### Crystals of space group P3m1 that contain nitrogen: effective hole mass, effective electron mass and band gap

Listed: effective hole mass, effective electron mass and band gap of 7 crystals of space group P3m1 that contain nitrogen, computed with RPBE in PySCF 2.15.1. Relaxation of the structures was done earlier, with PBE, a different method. The mean atomic mass column is fixed by composition and is not a result of the calculations.

```
crystal     mean atomic mass (u)  hole mass (mₑ)  electron mass (mₑ)  band gap (eV)
AlBPN                      20.69             0.4                0.28            1.4
ScAl3Ga2N6                 29.12             0.7                1.02            2.9
AlBAsN                     31.68             0.3                0.26            0.5
YAl3Ga2N6                  32.78             0.9                0.26            2.4
YScAlN3                    33.81             0.4                0.29            0.4
Al3Ga2InN6                 34.94             0.8                0.23            1.4
YScGaN3                    40.93             0.6                0.38            0.9
```

At 1.02 mₑ, the effective electron mass of ScAl3Ga2N6 is the largest in the table. The smallest is that of Al3Ga2InN6, at 0.23 mₑ. No consistent trend links the effective electron mass to the effective hole mass across these crystals. A mean effective electron mass of 0.56 mₑ is found for the 3 crystals that contain scandium, against 0.26 mₑ for the rest.